### Crystals of space group R32: volume per atom, band gap and density

The table below lists the volume per atom, band gap and density of 11 crystals of space group R32, calculated with PBE in VASP 6.6.1.

```
crystal,volume per atom (Å³),band gap (eV),density (g/cm³)
LuScAl2O6,9.88,4.036,6.2
RbZn2BO3F2,17.86,3.386,3.2
LiTaO3,12.43,3.330,6.3
RbCd2BO3F2,21.73,2.197,3.5
RbHg2BO3F2,22.19,0.956,4.9
CeIn2PbO6,14.43,0.641,7.7
Sc4Se3O3,17.50,0.597,4.4
Ba2Si3C,26.10,0.000,3.9
TaNb5N6,10.93,0.000,9.2
Ru11Mo,13.92,0.000,12.0
ZrNb5N6,11.11,0.000,8.0
```

In general, where the density is higher, the volume per atom is smaller, with some exceptions. It does not hold for Ru11Mo and LuScAl2O6. Here the crystal with the higher density, Ru11Mo (12.0 g/cm³ against 6.2 g/cm³), is also the one whose volume per atom is larger (13.92 Å³ against 9.88 Å³). The higher density of Ru11Mo comes from its heavier atoms, at 101 u on average against 37 u for LuScAl2O6. This outweighs the larger volume per atom of Ru11Mo, since density is simply mean atomic mass divided by volume per atom. The 3 crystals that contain fluorine have a mean density of 3.9 g/cm³, the others one of 7.2 g/cm³.